**Exercise on crystals of three elements: minimum direct gap and effective hole mass**

Using GPAW 26.7.0 at the GLLB-SC level, we computed the minimum direct gap and effective hole mass of 12 crystals of three elements. The table collects these results. We did not relax the structures again, since they had already been relaxed with r2SCAN. Unlike the other values, the mean atomic mass needs no calculation beyond the formula.

\begin{tabular}{lrrrr}
\hline
crystal & structure & minimum direct gap (eV) & hole mass (mₑ) & mean atomic mass (u) \\
\hline
Ge2TeSe & Cm & 1.08 & 0.26 & 88 \\
Cd2TeSe & P-4m2 & 1.14 & 0.21 & 108 \\
MgHgS2 & R3m & 1.83 & 0.41 & 72 \\
AlIn3N4 & C2/m & 1.91 & 1.00 & 53 \\
BaPH & R3m & 2.46 & 0.43 & 56 \\
Ga2CdSe4 & I-4 & 2.55 & 0.39 & 81 \\
Ti2CN4 & P-3m1 & 2.66 & 3.27 & 23 \\
SrPH & R3m & 3.01 & 0.42 & 40 \\
V2ZnO6 & C2/m & 3.62 & 1.47 & 29 \\
Sc3AlN4 & P-43m & 4.65 & 3.41 & 27 \\
Ca2MgSe3 & P-3m1 & 4.81 & 0.52 & 57 \\
HfTi3O8 & P2 & 4.93 & 1.69 & 38 \\
\hline
\end{tabular}

- Compare the mean atomic mass with the effective hole mass: where the first is higher, the second is usually smaller.
- Ca2MgSe3 and SrPH go against this. The mean atomic mass is higher for Ca2MgSe3 (57 u) than for SrPH (40 u), whereas the effective hole mass of Ca2MgSe3, 0.52 mₑ, is larger than that of SrPH, 0.42 mₑ.
- The effective hole mass is largest for Sc3AlN4, at 3.41 mₑ, and smallest for Cd2TeSe, at 0.21 mₑ.
- Among the crystals that contain nitrogen, 3 in number, the effective hole mass averages 2.56 mₑ. The other crystals average 0.64 mₑ.